# Comparing density and maximum zone-centre phonon frequency without LO shift among crystals of space group P4/mmm

Here we look at 6 crystals of space group P4/mmm. Their density and maximum zone-centre phonon frequency without LO shift, as listed below, are results of calculations with LDA, performed in Quantum ESPRESSO.

```
crystal,density (g/cm³),"max. phonon at Γ, no LO shift (cm⁻¹)"
HfTaC2,14.086,656.7
HfTiCN,9.943,666.3
Co2IrSi3,9.872,437.1
CaZrSeO2,4.559,497.6
TiAl,4.065,318.7
LiBr2F,3.828,280.0
```

The density ranges from 3.828 g/cm³ for LiBr2F to 14.086 g/cm³ for HfTaC2. There is a general tendency for the density to be higher where the maximum zone-centre phonon frequency without LO shift is higher. Not every crystal fits this picture. For HfTiCN the maximum zone-centre phonon frequency without LO shift is 666.3 cm⁻¹, which is higher than the 656.7 cm⁻¹ of HfTaC2, but for HfTaC2 the density is 14.086 g/cm³, and that of HfTiCN, 9.943 g/cm³, is lower.

Measured volumes are usually slightly larger than those from LDA, so the calculated densities tend to be slightly too high.